Calculated formation energy, density and mean nearest-neighbour distance of crystals that contain bismuth

The formation energy, density and mean nearest-neighbour distance of 17 crystals that contain bismuth were obtained from PBEsol calculations performed with VASP 6.6.1 and are collected in the table. Unlike the other quantities, the mean atomic mass follows from the composition alone and was not obtained from the calculations.

| crystal | structure | formation energy (eV/atom) | density (g/cm³) | mean atomic mass (u) | mean nearest-neighbour distance (Å) |
|---|---|---|---|---|---|
| In2Bi | P6_3/mmc | 0.00 | 8.722 | 146.21 | 3.18 |
| Ba2TaBiSe6 | Fm-3m | -0.99 | 6.350 | 113.84 | 2.80 |
| RbSrBi | Imm2 | -0.47 | 5.002 | 127.36 | 3.48 |
| AlGa3Bi2SbP | Cm | -0.06 | 6.056 | 100.86 | 2.51 |
| Al3BiO6 | Pm | -2.44 | 4.522 | 38.59 | 1.78 |
| LaScAlBiO6 | R3 | -2.92 | 7.106 | 51.58 | 2.03 |
| NaAu4Bi2 | R-3m | -0.05 | 12.920 | 175.55 | 2.91 |
| Fe2BiAsO6 | R3 | -1.21 | 6.981 | 49.16 | 1.92 |
| BaSr3BiSb | Imm2 | -0.81 | 5.297 | 121.82 | 3.38 |
| ScFeBi2O6 | R-3 | -1.80 | 7.865 | 61.48 | 2.11 |
| Rb2AgBiBr6 | P4/mmm | -1.16 | 4.509 | 96.72 | 2.95 |
| Ag2BiSbS4 | C2/m | -0.23 | 6.744 | 84.34 | 2.72 |
| LuBi2 | Cmce | -0.48 | 11.590 | 197.64 | 3.14 |
| TlBiTe2 | I4/mcm | -0.14 | 8.376 | 167.14 | 3.17 |
| ZnBi2 | P6/mmm | 0.25 | 9.713 | 161.11 | 3.17 |
| AlSn2BiO6 | Fm-3m | -1.40 | 7.537 | 56.94 | 2.10 |
| NaAg2BiTe4 | I-42m | -0.09 | 5.651 | 119.76 | 2.79 |

The extremes of the mean nearest-neighbour distance are given by RbSrBi with 3.48 Å at the upper end and by Al3BiO6 with 1.78 Å at the lower end. Crystals with a higher mean atomic mass tend to have a larger mean nearest-neighbour distance as well. Not every pair fits. For NaAu4Bi2 the mean atomic mass is 175.55 u and the mean nearest-neighbour distance is 2.91 Å. For BaSr3BiSb they are 121.82 u and 3.38 Å. The mean nearest-neighbour distance of NaAu4Bi2 is smaller, although its mean atomic mass is higher. A further exception is observed for LuBi2 and RbSrBi: the mean atomic mass of LuBi2 is higher (197.64 u against 127.36 u), but its mean nearest-neighbour distance is smaller than that of RbSrBi (3.14 Å against 3.48 Å).